The table lists Drude plasma energy, density and lattice parameter a for 13 crystals of the CsCl type. All values were calculated at the PBEsol level with the unnamed code.

```
crystal  Drude plasma energy (eV)  density (g/cm³)  a (Å)
BaLi                          3.9              2.9   4.34
BaCd                          4.7              5.8   4.15
YMg                           3.8              3.5   3.76
LuAg                          5.3             10.9   3.50
ScPt                          7.3             11.5   3.26
TiNb                          7.8              7.0   3.22
TaAl                          6.2             10.6   3.20
InRh                          5.0             11.1   3.19
TiGa                          4.8              6.4   3.13
ZnPt                          6.9             15.5   3.03
WSi                           8.2             12.6   3.03
NiMo                          6.8              9.9   2.96
GaCo                          4.2              9.3   2.84
```

Drude plasma energy and density tend to rise together across the table. TiNb departs from the tendency relative to InRh: Drude plasma energy 7.8 eV against 5.0 eV, density 7.0 g/cm³ against 11.1 g/cm³. Its density is thus lower although its Drude plasma energy is higher. Density ranges from 2.9 g/cm³ for BaLi to 15.5 g/cm³ for ZnPt.